Density of states near the Fermi level and Fermi velocity across crystals of two elements

We calculate the density of states near the Fermi level and Fermi velocity of 18 crystals of two elements with vdW-DF, running SIESTA 5.4.2, and collect the results in this table. The crystal structures come from an earlier relaxation with PBEsol. The mean atomic mass column needs only the formula of each crystal, not a calculation.

| crystal | structure | DOS within 0.2 eV of the Fermi level (states/eV per atom) | mean Fermi velocity (×10⁵ m/s) | mean atomic mass (u) |
|---|---|---|---|---|
| MnNi3 | Cu3Au type | 1.03 | 2.4 | 58 |
| CoSi | CsCl type | 0.89 | 2.5 | 44 |
| Co2Pd | Immm | 1.11 | 2.8 | 75 |
| CoNi2 | CdI2 type | 1.17 | 3.1 | 59 |
| CoPd | P4/mmm | 1.23 | 3.3 | 83 |
| AuPd | NiAs type | 1.01 | 3.4 | 152 |
| CrFe2 | P-3m1 | 0.98 | 3.5 | 55 |
| VNi2 | Immm | 0.85 | 3.6 | 56 |
| FeCo | Cmmm | 0.86 | 3.6 | 57 |
| VN | rock salt | 0.85 | 4.4 | 32 |
| WGe2 | I4/mmm | 0.28 | 4.7 | 110 |
| VPt2 | Immm | 0.68 | 4.7 | 147 |
| WAs2 | I4/mmm | 0.66 | 5.5 | 111 |
| PdSi | Pmmn | 0.25 | 7.5 | 67 |
| TaN | rock salt | 0.40 | 10.0 | 97 |
| ZrN | rock salt | 0.33 | 10.3 | 53 |
| ZnAu | NiAs type | 0.24 | 11.4 | 131 |
| AuSn | NiAs type | 0.31 | 11.9 | 158 |

CoPd has the highest density of states near the Fermi level in the table, at 1.23 states/eV per atom, and ZnAu has the lowest, at 0.24 states/eV per atom. A higher Fermi velocity generally goes with a lower density of states near the Fermi level in this table. Compare CoPd with MnNi3: CoPd has a higher Fermi velocity (3.3 ×10⁵ m/s against 2.4 ×10⁵ m/s), and still its density of states near the Fermi level is higher (1.23 states/eV per atom against 1.03 states/eV per atom). The 5 crystals that contain cobalt have a mean density of states near the Fermi level of 1.05 states/eV per atom. The others average 0.61 states/eV per atom.